**Bulk modulus, elastic constant C13, estimated Vickers hardness and elastic constant C33 in crystals that contain aluminium**

For 10 crystals that contain aluminium I computed the bulk modulus, elastic constant C13, estimated Vickers hardness and elastic constant C33 using GFN1-xTB as implemented in tblite 0.8.0. The values are collected below.

| crystal | structure | bulk modulus (GPa) | C13 (GPa) | estimated Vickers hardness (GPa) | C33 (GPa) |
|---|---|---|---|---|---|
| Al3BAs2P2 | P3m1 | 82.0 | 43.30 | 5.6 | 179.21 |
| Al2Ga3As2P3 | R3m | 64.8 | 34.71 | 5.2 | 122.93 |
| Al4InP5 | R3m | 69.2 | 40.38 | 5.0 | 132.82 |
| Al3Ga4As6P | I-4m2 | 60.4 | 46.70 | 4.6 | 85.80 |
| GaAlAs2 | P3m1 | 61.4 | 31.64 | 4.5 | 124.19 |
| Al4GaAs5 | R3m | 64.3 | 38.75 | 4.3 | 114.73 |
| AlAs | wurtzite | 67.2 | 37.65 | 4.1 | 134.21 |
| AlIn3P3N | P3m1 | 68.3 | 43.61 | 3.6 | 119.51 |
| Al5B2As5P2 | R3m | 85.3 | 51.48 | 3.6 | 172.46 |
| AlIn6As2P5 | R3m | 63.2 | 43.41 | 3.2 | 106.96 |

The highest bulk modulus here belongs to Al5B2As5P2, at 85.3 GPa. At the other end is Al3Ga4As6P, with 60.4 GPa. Crystals with a higher bulk modulus mostly have a higher elastic constant C33 as well, though not without exceptions.

Al4GaAs5 does not fit this: its bulk modulus is higher than that of GaAlAs2 (64.3 GPa against 61.4 GPa), yet its elastic constant C33 is lower (114.73 GPa against 124.19 GPa). I get a mean bulk modulus of 62.7 GPa for the 4 crystals that contain gallium and 72.5 GPa for the remaining ones.